Below are the bulk modulus and volume per atom of 11 crystals of space group R3m. They were calculated with PBE. The program was CP2K. The column for mean atomic mass needs no calculation. It is taken from the chemical formula.

| crystal | bulk modulus (GPa) | volume per atom (Å³) | mean atomic mass (u) |
|---|---|---|---|
| SiSn2Pb7 | 29 | 40.17 | 171.6 |
| SiPb3 | 32 | 37.55 | 162.4 |
| GeSnPb2 | 33 | 36.95 | 151.4 |
| HgCdSe2 | 44 | 30.39 | 117.7 |
| ZnHgTeSe | 44 | 30.37 | 118.1 |
| AlInSbP | 52 | 28.23 | 73.6 |
| CdPbTeS | 42 | 28.00 | 119.8 |
| ZnHgS2 | 58 | 23.53 | 82.5 |
| BaTiS3 | 55 | 23.00 | 56.3 |
| MgSnN2 | 106 | 14.81 | 42.8 |
| YZnGaO4 | 146 | 12.82 | 41.1 |

Where the bulk modulus is higher, the mean atomic mass is usually lower. ZnHgS2 and AlInSbP go against this tendency. The bulk modulus of ZnHgS2 is higher, at 58 GPa against 52 GPa. Yet its mean atomic mass is higher, at 82.5 u against 73.6 u.

YZnGaO4 has the highest bulk modulus in the table, at 146 GPa. SiSn2Pb7 has the lowest, at 29 GPa. The 4 crystals that contain lead have a mean bulk modulus of 34 GPa. The remaining crystals have a mean of 72 GPa.